**Computed values of minimum direct gap, density and mean nearest-neighbour distance for crystals of space group C2/m that contain sulfur**

I used the unnamed code with r2SCAN to calculate the minimum direct gap, density and mean nearest-neighbour distance for 14 crystals of space group C2/m that contain sulfur. The table gives the values I obtained.

| crystal | minimum direct gap (eV) | density (g/cm³) | mean nearest-neighbour distance (Å) |
|---|---|---|---|
| Y2Si2S7 | 2.3 | 2.8 | 2.223 |
| BaW2S6 | 1.1 | 5.1 | 2.418 |
| In2S3 | 0.9 | 4.5 | 2.490 |
| YS2 | 2.5 | 3.7 | 2.513 |
| Mg6Se5S | 2.7 | 4.0 | 2.679 |
| Cd4PbS5 | 2.0 | 6.3 | 2.712 |
| PbSbS2Br | 1.6 | 5.4 | 2.720 |
| CdSn5S6 | 0.5 | 5.1 | 2.746 |
| Ca5SeS4 | 3.1 | 2.9 | 2.845 |
| CsNa3S2 | 2.4 | 2.5 | 2.851 |
| Pb7SeS6 | 0.7 | 7.6 | 2.986 |
| Pb5SeS4 | 0.7 | 7.6 | 2.986 |
| Pb7Se2S5 | 0.7 | 7.6 | 2.998 |
| Ba5SeS4 | 2.6 | 4.4 | 3.211 |

At the top of the range for minimum direct gap is Ca5SeS4 with 3.1 eV, and at the bottom is CdSn5S6 with 0.5 eV. The density and the minimum direct gap mostly move in opposite directions: when the density is higher, the minimum direct gap is usually smaller. An example that breaks the pattern is Mg6Se5S compared with Y2Si2S7. Its density (4.0 g/cm³) is higher than that of Y2Si2S7 (2.8 g/cm³), and still its minimum direct gap (2.7 eV) is larger than the 2.3 eV of Y2Si2S7. The comparison of Cd4PbS5 with In2S3 breaks the tendency too: Cd4PbS5 has a higher density, 6.3 g/cm³ rather than 4.5 g/cm³, but a minimum direct gap that is larger, 2.0 eV rather than 0.9 eV.